## Crystals of space group R-3m: densities of states near the Fermi level

We calculated densities of states near the Fermi level for 18 crystals of space group R-3m. The method was r2SCAN. The program was VASP. The results are listed below. Unlike the other columns, the mean atomic mass needs no calculation. It is fixed by the formula.

```
crystal    mean atomic mass (u)  DOS within 0.2 eV of the Fermi level (states/eV per atom)
NaHgBr2                   95.85                                                      0.993
TaNb3P4                   72.95                                                      0.721
Ca6MgTl                   58.64                                                      0.679
TiAl3Co3W                 61.18                                                      0.658
Ta2SiC                   100.50                                                      0.633
NiPd                      82.56                                                      0.569
Nb2GeC                    67.61                                                      0.561
VMoC2                     42.73                                                      0.549
Pt4GeTe5                 149.09                                                      0.458
MgPt                     109.69                                                      0.412
ZrNbN2                    53.04                                                      0.352
LiMoC2                    31.73                                                      0.331
Cu4Pt                     89.85                                                      0.321
CoRuSi4                   45.39                                                      0.283
AlAg4                     91.69                                                      0.270
CdGeN2                    53.26                                                      0.141
WB3                       54.07                                                      0.093
KCd4As3                   89.19                                                      0.029
```

In this table, mean atomic mass and density of states near the Fermi level show no clear relation. The density of states near the Fermi level ranges from 0.029 states/eV per atom for KCd4As3 to 0.993 states/eV per atom for NaHgBr2.